This table lists 6 crystals with the bcc structure together with their elastic constant C11, mean nearest-neighbour distance and Debye temperature, each computed with CHGNet 0.3.0 as implemented in the chgnet package.

| crystal | C11 (GPa) | mean nearest-neighbour distance (Å) | elastic Debye temperature (K) |
|---|---|---|---|
| Mo | 366.58 | 2.7442 | 295 |
| W | 321.52 | 2.7586 | 225 |
| V | 231.61 | 2.5949 | 386 |
| Ta | 225.42 | 2.8786 | 165 |
| Nb | 163.39 | 2.8840 | 138 |
| Fe | 111.30 | 2.4657 | 266 |

The mean nearest-neighbour distance and the Debye temperature broadly move in opposite directions: where the former is larger, the latter is usually lower. Comparing Mo with Fe illustrates a departure from the trend. With a mean nearest-neighbour distance of 2.7442 Å against 2.4657 Å, Mo might be expected to follow the pattern, yet its Debye temperature of 295 K is higher than the 266 K found for Fe. The highest Debye temperature in the table belongs to V (386 K), and the lowest to Nb (138 K).